### Crystals that contain zirconium and their formation energy, mean nearest-neighbour distance and maximum zone-centre phonon frequency without LO shift

For 16 crystals that contain zirconium, the formation energy, mean nearest-neighbour distance and maximum zone-centre phonon frequency without LO shift were calculated with SevenNet-0. The program used was SevenNet. The table below shows the results.

| crystal | formation energy (eV/atom) | mean nearest-neighbour distance (Å) | max. phonon at Γ, no LO shift (cm⁻¹) |
|---|---|---|---|
| ZrHf2O6 (Immm) | -3.443 | 2.20 | 634 |
| ZrHf2SnO8 (Pmm2) | -2.982 | 2.07 | 658 |
| ZrHfSiO6 (P3m1) | -2.794 | 2.00 | 740 |
| SrCaZrSnO6 (P4mm) | -2.679 | 2.17 | 747 |
| ZrTi2PbO6 (R32) | -2.540 | 2.06 | 584 |
| ZrGeO4 (P4/nbm) | -2.502 | 1.88 | 759 |
| Zr2GaTlO6 (Amm2) | -2.324 | 2.06 | 840 |
| Zr2TiGe3O9 (Amm2) | -2.285 | 1.92 | 780 |
| ZrRuPb2O6 (P4/mmm) | -1.662 | 2.19 | 636 |
| Zr6CN5 (C2/m) | -1.595 | 2.30 | 539 |
| ZrHf3Se8 (P-42m) | -1.153 | 2.71 | 198 |
| ZrSi5N8 (Pm) | -1.062 | 1.76 | 1064 |
| ZrHfPt6B (P4mm) | -0.914 | 2.48 | 612 |
| ZrPtP2 (P4/nmm) | -0.805 | 2.61 | 270 |
| ZrMo3N4 (P-3m1) | -0.675 | 2.20 | 672 |
| ZrTiSiGe (Pmm2) | -0.621 | 2.69 | 306 |

The mean nearest-neighbour distance and the maximum zone-centre phonon frequency without LO shift tend to move in opposite directions: a larger mean nearest-neighbour distance usually goes with a lower maximum zone-centre phonon frequency without LO shift. Compare ZrMo3N4 and ZrTi2PbO6. ZrMo3N4 has the larger mean nearest-neighbour distance, 2.20 Å against 2.06 Å. Its maximum zone-centre phonon frequency without LO shift, however, is higher: 672 cm⁻¹ against 584 cm⁻¹. The highest maximum zone-centre phonon frequency without LO shift in the table belongs to ZrSi5N8 (1064 cm⁻¹), and the lowest to ZrHf3Se8 (198 cm⁻¹). Whether each of these crystals can be made is not something this kind of calculation can tell. Some of them exist only on paper.